# Indium-doped crystals: distance to the site's neighbours, substitution energy and change in volume per atom

Below are distance to the site's neighbours, substitution energy and change in volume per atom for 9 indium-doped crystals. They come from calculations with PET-OMat-S, carried out in UPET 0.3.1.

| crystal | crystal structure | defect | mean distance to neighbours (Å) | substitution energy (eV) | change in volume (%) |
|---|---|---|---|---|---|
| Cu2HgGeS4 | I-42m | In-doped, +1.5% biaxial strain in the (001) plane, cell of 32 atoms | 2.5546 | -0.4 | 0.4 |
| Ta | bcc | In-doped, cell of 32 atoms | 2.9382 | 0.5 | 0.6 |
| ZnCdTeSe | R3m | In-doped, cell of 28 atoms | 2.7995 | 0.7 | 2.4 |
| Si3Ge4 | Imm2 | In-doped, cell of 28 atoms | 2.6076 | 0.8 | 2.2 |
| Al2AsP | P3m1 | In-doped, cell of 36 atoms | 2.5869 | 0.8 | 1.2 |
| CoGe | P2_13 | In-doped, cell of 32 atoms | 2.7492 | 1.0 | 1.7 |
| WMoSi3Ge | P4mm | In-doped, cell of 24 atoms | 2.7586 | 1.5 | 2.1 |
| TiNb2MoSi8 | C222 | In-doped, cell of 24 atoms | 2.9102 | 1.7 | 2.9 |
| Si4SnC5 | R3m | In-doped, cell of 40 atoms | 2.1477 | 3.5 | 2.6 |

The highest substitution energy in the table belongs to In-doped Si4SnC5 (3.5 eV), the lowest to In-doped Cu2HgGeS4 (-0.4 eV). Crystals with a larger change in volume per atom tend to have a higher substitution energy as well, though not in every case. For In-doped ZnCdTeSe and In-doped CoGe the order is different: In-doped ZnCdTeSe has the larger change in volume per atom (2.4 % versus 1.7 %), while its substitution energy (0.7 eV) is lower than that of In-doped CoGe (1.0 eV). Taking the 4 crystals that contain silicon separately, their mean substitution energy comes to 1.9 eV, while the others average 0.5 eV.